**Calculated density and volume per atom, crystals of three elements**

The table lists the density and volume per atom of 14 crystals of three elements. All values were calculated with vdW-DF-cx in Quantum ESPRESSO 7.5.

```
crystal                   density (g/cm³)  volume per atom (Å³)
GaInAs2 (P-4m2)                       5.4                25.515
Nb2InC (P6_3/mmc)                     8.4                15.526
KTaO3 (cubic perovskite)              7.0                12.670
MgZnSe2 (R3m)                         4.2                24.352
ZnGeN2 (R3m)                          6.0                11.570
La2In8Ir (P4/mmm)                     8.5                24.561
GaAlAs2 (P-4m2)                       4.5                22.964
Li2InAg (F-43m)                       5.7                17.372
NbNiS4 (P-6m2)                        4.4                17.694
HgCdTe2 (P3m1)                        6.7                35.006
MgCdAg2 (Heusler)                     8.1                17.980
Nb2GeC (P6_3/mmc)                     8.0                14.095
ZnSiN2 (R3m)                          4.8                10.495
InCd2Ag (F-43m)                       8.9                20.878
```

No clear connection between the volume per atom and the density appeared in these data. Density was obtained as the mean atomic mass divided by the volume per atom. With the mass in u and the volume in Å³, the quotient was multiplied by 1.6605 to give g/cm³. Averaged over the 3 crystals that contain zinc, the density was 5.0 g/cm³. For the remaining crystals the mean was 6.9 g/cm³. Of all entries, InCd2Ag had the highest density, at 8.9 g/cm³, and MgZnSe2 the lowest, at 4.2 g/cm³. A close match in volume per atom (24.352 Å³ for MgZnSe2, 24.561 Å³ for La2In8Ir) did not carry over to the density, which was 4.2 g/cm³ and 8.5 g/cm³ respectively.